For 9 point defects in crystals that contain aluminium, the change in volume per atom, distance to the site's neighbours and substitution energy were calculated with MACE-MPA-0 using MACE. The results are tabulated below.

| crystal | crystal structure | defect | change in volume (%) | mean distance to neighbours (Å) | substitution energy (eV) |
|---|---|---|---|---|---|
| LaAl2BiO6 | R32 | Mg-doped, cell of 40 atoms | -1.3 | 2.1714 | -2.554 |
| YAlIn2N4 | Pm | Cd-doped, cell of 32 atoms | -0.5 | 2.3141 | 3.863 |
| AlGa4InP6 | P3m1 | Ti-doped, cell of 36 atoms | 0.2 | 2.3969 | 0.236 |
| AlGaInAs3 | Cm | Ge-doped, cell of 24 atoms | 0.7 | 2.5602 | 1.353 |
| AlCu | R-3m | Ir-doped, cell of 32 atoms | -1.0 | 2.6708 | -1.222 |
| Al2Si | I4/mmm | Ni-doped, cell of 27 atoms | -0.3 | 2.7618 | -0.988 |
| TiAl5CoMo | P4/mmm | V-doped, cell of 32 atoms | 0.2 | 2.7928 | 0.150 |
| ZrAl3 | I4/mmm | Ge-doped, cell of 32 atoms | 0.0 | 2.9069 | 0.306 |
| YAl2 | cubic Laves | Zr-doped, cell of 24 atoms | -2.1 | 3.2474 | 0.230 |

The largest distance to the site's neighbours in the table was found for Zr-doped YAl2, at 3.2474 Å. The smallest distance to the site's neighbours was that of Mg-doped LaAl2BiO6, at 2.1714 Å. In this table, knowing the change in volume per atom of a crystal said little about its distance to the site's neighbours.